### Elastic constant C44 and Young's modulus of crystals that contain selenium

We calculated the elastic constant C44 and Young's modulus of 10 crystals that contain selenium at the MACE-MPA-0+D3(BJ) level with MACE 0.3.16. The values are listed in the table below.

| crystal | structure | C44 (GPa) | Young's modulus (GPa) |
|---|---|---|---|
| AlIn7Te2Se3S3 | P3m1 | 9.3 | 35 |
| Cd3Hg3Se5S | P3m1 | 9.1 | 29 |
| Zn2TeSe | P3m1 | 16.0 | 54 |
| In3TlCdAs4Se | R3m | 14.0 | 44 |
| Hf5SeS9 | P3m1 | 7.9 | 63 |
| LiInSe2 | P-4m2 | 21.7 | 39 |
| NbCu3Te3Se | R3m | 21.8 | 57 |
| Sb3AsTe4Se2 | R3m | 27.9 | 50 |
| BiSbTeSe2 | R3m | 19.3 | 43 |
| Al2SeS | R3m | 13.0 | 55 |

For the crystals considered here, knowing the elastic constant C44 gives little indication of the Young's modulus.